Calculated values of Young's modulus and effective hole mass are tabulated for 11 crystals of three elements. The method is PBE and the program GPAW.

| crystal | structure | Young's modulus (GPa) | hole mass (mₑ) |
|---|---|---|---|
| SiGeC6 | P-4m2 | 553.37 | 0.4 |
| Si4SnC5 | P3m1 | 354.87 | 0.6 |
| AlInO3 | R-3c | 194.42 | 1.7 |
| Mg2PbO4 | spinel | 137.94 | 1.6 |
| Al4AsP3 | Pm | 102.75 | 0.2 |
| AlGa5As6 | Cm | 98.81 | 0.1 |
| AlInAs2 | P-4m2 | 80.93 | 0.1 |
| Li4BrCl3 | Cmmm | 47.84 | 0.9 |
| SiTeS | I2_12_12_1 | 32.63 | 0.8 |
| CsKTe3 | Cmc2_1 | 15.24 | 1.0 |
| Na3AgI4 | P-43m | 6.77 | 1.3 |

Across this table, the effective hole mass gives no clear guide to the Young's modulus. For the 3 crystals that contain silicon, the mean Young's modulus is 313.62 GPa. The remaining crystals give 85.59 GPa.